# Crystals that contain phosphorus: band gap and effective hole mass

All values in the following table come from PBEsol+D3(BJ) calculations in GPAW and give the band gap and effective hole mass of 7 crystals that contain phosphorus. These calculations start from structures that had already been relaxed with PBEsol.

| crystal | band gap (eV) | hole mass (mₑ) |
|---|---|---|
| Al4In6SbAs8P (P1) | 0.41 | 0.09 |
| Al2InAs2P (P3m1) | 0.86 | 0.19 |
| Al3Ga3SbAs3P2 (Cm) | 1.04 | 0.21 |
| Al2BAs2P (P3m1) | 0.61 | 0.24 |
| B4Sb3P (P-43m) | 0.77 | 0.35 |
| Al2AsP (Pmn2_1) | 1.53 | 0.37 |
| Ca2PI (R-3m) | 1.48 | 0.64 |

On the whole, the band gap follows the effective hole mass: where the effective hole mass is larger, the band gap tends to be larger too. Al2BAs2P and Al2InAs2P break the pattern: Al2BAs2P has the larger effective hole mass of the two (0.24 mₑ versus 0.19 mₑ), and still its band gap (0.61 eV) is smaller than that of Al2InAs2P (0.86 eV).